## Density, mean nearest-neighbour distance and formation energy of crystals of three elements

For 15 crystals of three elements, the following table gives the density, mean nearest-neighbour distance and formation energy as calculated with r2SCAN in VASP. Unlike the other columns, the mean atomic mass needs no calculation: it comes straight from the formula.

| crystal | structure | density (g/cm³) | mean nearest-neighbour distance (Å) | formation energy (eV/atom) | mean atomic mass (u) |
|---|---|---|---|---|---|
| Cs2ZrCl6 | Fm-3m | 3.3 | 2.75 | -2.32 | 63.3 |
| Mg3SeO2 | P-3m1 | 4.0 | 2.28 | -2.15 | 30.6 |
| CsScI4 | Cmmm | 3.7 | 3.03 | -1.64 | 114.2 |
| Sc5GaAs6 | P4/mmm | 5.0 | 2.72 | -1.30 | 62.0 |
| CsNbSe3 | cubic perovskite | 5.6 | 2.79 | -0.97 | 92.5 |
| Ca2AuN | Cmcm | 6.1 | 2.52 | -0.94 | 72.8 |
| NbMoS4 | Pmn2_1 | 4.7 | 2.39 | -0.83 | 52.8 |
| Na2PdI6 | I4/mmm | 4.5 | 2.96 | -0.79 | 101.5 |
| Hf5Si4N | R-3m | 9.8 | 2.56 | -0.72 | 101.9 |
| AlIn2As3 | I-4m2 | 5.0 | 2.56 | -0.46 | 80.2 |
| CuPdSn2 | R3 | 8.7 | 2.64 | -0.24 | 101.8 |
| RbCd6Au4 | P-6m2 | 10.2 | 2.88 | -0.23 | 140.7 |
| NiCuSe2 | P3m1 | 6.3 | 2.34 | -0.20 | 70.0 |
| Al2SbAs | P-6m2 | 5.0 | 2.70 | -0.10 | 62.7 |
| Ge2Sn5Pb3 | R3m | 6.5 | 2.79 | 0.17 | 136.0 |

The density and the formation energy mostly go up together in this table: a higher density usually comes with a higher formation energy. Not every crystal fits, though. Hf5Si4N has a higher density than Al2SbAs (9.8 g/cm³ against 5.0 g/cm³), yet a lower formation energy (-0.72 eV/atom against -0.10 eV/atom).

Sc5GaAs6 and Na2PdI6 also go against the trend: Sc5GaAs6 has the higher density (5.0 g/cm³ against 4.5 g/cm³), yet its formation energy of -1.30 eV/atom is lower than the -0.79 eV/atom of Na2PdI6. Of all the crystals in the table, RbCd6Au4 has the highest density at 10.2 g/cm³, while Cs2ZrCl6 has the lowest density at 3.3 g/cm³.